Crystals with the zinc-blende structure that contain oxygen, calculated density and mean nearest-neighbour distance

For 12 crystals with the zinc-blende structure that contain oxygen, density and mean nearest-neighbour distance were calculated with r2SCAN using VASP and are tabulated below. The mean atomic mass requires no calculation, only the formula.

```
crystal	density (g/cm³)	mean nearest-neighbour distance (Å)	mean atomic mass (u)
BeO	3.024	1.65	12.51
LiO	1.829	1.89	11.47
CuO	5.919	1.94	39.77
MgO	2.828	1.97	20.15
ZnO	5.690	1.98	40.69
PdO	7.208	2.09	61.21
CdO	6.453	2.21	64.20
HgO	10.003	2.27	108.29
GdO	7.474	2.32	86.62
SrO	3.924	2.42	51.81
LaO	5.693	2.45	77.45
RbO	2.700	2.73	50.73
```

- The mean nearest-neighbour distance is largest for RbO (2.73 Å) and smallest for BeO (1.65 Å).
- Mean atomic mass and mean nearest-neighbour distance tend to rise together.
- The trend does not hold for HgO and RbO. HgO has the higher mean atomic mass, 108.29 u against 50.73 u, but its mean nearest-neighbour distance is smaller, 2.27 Å against 2.73 Å.
- Along ZnO 1.98 Å, CdO 2.21 Å, HgO 2.27 Å, where one element descends its group, the mean nearest-neighbour distance rises steadily.